## Table of lattice parameters a for crystals of space group Pmm2

9 crystals of space group Pmm2 were calculated with rVV10 in VASP. The table gives their lattice parameters a. Mean atomic mass needs no calculation. The formula fixes it.

<table>
<tr><th>crystal</th><th>a (Å)</th><th>mean atomic mass (u)</th></tr>
<tr><td>CoRu11</td><td>2.7373</td><td>98</td></tr>
<tr><td>HfTa2NbN4</td><td>3.0082</td><td>86</td></tr>
<tr><td>Ga2B2AsN3</td><td>3.1056</td><td>35</td></tr>
<tr><td>InB3As2N2</td><td>3.3060</td><td>41</td></tr>
<tr><td>Nb2WMoSe6S2</td><td>3.4069</td><td>84</td></tr>
<tr><td>NbMoSe3S</td><td>3.4085</td><td>76</td></tr>
<tr><td>Re3WO12</td><td>3.7929</td><td>58</td></tr>
<tr><td>WTe3O12</td><td>3.8081</td><td>47</td></tr>
<tr><td>Cd4Te2SeS</td><td>4.3151</td><td>102</td></tr>
</table>

In this set, mean atomic mass shows no clear dependence on lattice parameter a. Of all entries, Cd4Te2SeS reaches the largest lattice parameter a (4.3151 Å), while CoRu11 has the smallest (2.7373 Å). The 3 crystals that contain nitrogen have a mean lattice parameter a of 3.1399 Å, the others one of 3.5781 Å.

These results say nothing about whether each crystal can be made. Some exist only on paper so far.